Crystals of space group Cmm2: mean nearest-neighbour distance and band gap

For 14 crystals of space group Cmm2, the table reports the mean nearest-neighbour distance and band gap. These are calculated values: VASP was used with PBE+D3(BJ) throughout.

```
crystal	mean nearest-neighbour distance (Å)	band gap (eV)
B2AsN	1.59	0.185
B2SbN	1.63	0.000
W2Se3O3	2.04	0.000
CdSn2O3	2.21	0.000
Li2TeO3	1.91	2.288
B2PN	1.56	0.602
HfTi3N4Cl4	2.16	0.811
CuSn2O3	2.05	0.000
ZrTi3N4Cl4	2.16	0.821
ScB7N8	1.48	1.616
W2S3O3	1.99	0.000
MgSn2O3	2.07	0.702
Al2In2Sb3As	2.62	0.255
Ti3SnN4Cl4	2.15	1.250
```

The series B2PN 0.602 eV, B2AsN 0.185 eV, B2SbN 0.000 eV replaces one element by the next heavier member of its group each time. The band gap decreases at each step. There is no clear connection between the mean nearest-neighbour distance and the band gap among these crystals.